## Table of change in volume per atom, distance to the site's neighbours and density of states near the Fermi level for point defects in crystals that contain nitrogen

The change in volume per atom, distance to the site's neighbours and density of states near the Fermi level shown here for 8 point defects in crystals that contain nitrogen come from r2SCAN calculations run in the unnamed plane-wave code.

```json
[
  {"crystal": "Hf3TaNb2N6", "crystal structure": "P3m1", "defect": "16.7% S", "change in volume (%)": 7.5, "mean distance to neighbours (Å)": 2.59, "DOS within 0.4 eV of the Fermi level (states/eV per atom)": 0.3},
  {"crystal": "HfN", "crystal structure": "rock salt", "defect": "Pt-doped, cell of 32 atoms", "change in volume (%)": 2.0, "mean distance to neighbours (Å)": 2.43, "DOS within 0.4 eV of the Fermi level (states/eV per atom)": 0.3},
  {"crystal": "Hf4InN3", "crystal structure": "P6_3/mmc", "defect": "P-doped, cell of 48 atoms", "change in volume (%)": 1.9, "mean distance to neighbours (Å)": 2.40, "DOS within 0.4 eV of the Fermi level (states/eV per atom)": 0.2},
  {"crystal": "Hf5N4", "crystal structure": "R-3m", "defect": "C-doped, cell of 36 atoms", "change in volume (%)": 0.4, "mean distance to neighbours (Å)": 2.26, "DOS within 0.4 eV of the Fermi level (states/eV per atom)": 0.4},
  {"crystal": "MoN", "crystal structure": "P6_3/mmc", "defect": "Hf-doped, cell of 72 atoms", "change in volume (%)": 0.5, "mean distance to neighbours (Å)": 2.24, "DOS within 0.4 eV of the Fermi level (states/eV per atom)": 0.4},
  {"crystal": "Ti2CN", "crystal structure": "Pmmn", "defect": "O-doped, cell of 32 atoms", "change in volume (%)": 0.2, "mean distance to neighbours (Å)": 2.21, "DOS within 0.4 eV of the Fermi level (states/eV per atom)": 0.3},
  {"crystal": "Y8C3N", "crystal structure": "R-3m", "defect": "3.12% Hf", "change in volume (%)": -1.0, "mean distance to neighbours (Å)": 2.21, "DOS within 0.4 eV of the Fermi level (states/eV per atom)": 0.7},
  {"crystal": "Ti2N", "crystal structure": "I4_1/amd", "defect": "12.5% V", "change in volume (%)": -1.9, "mean distance to neighbours (Å)": 2.00, "DOS within 0.4 eV of the Fermi level (states/eV per atom)": 0.5}
]
```

On the whole, a larger change in volume per atom goes along with a lower density of states near the Fermi level in this table. Hf3TaNb2N6 with 16.7% S and P-doped Hf4InN3 go against the trend. With 7.5 % against 1.9 %, Hf3TaNb2N6 with 16.7% S has the larger change in volume per atom, yet its density of states near the Fermi level of 0.3 states/eV per atom is higher than the 0.2 states/eV per atom of P-doped Hf4InN3. The 4 crystals that contain hafnium have a mean density of states near the Fermi level of 0.3 states/eV per atom, the others one of 0.5 states/eV per atom.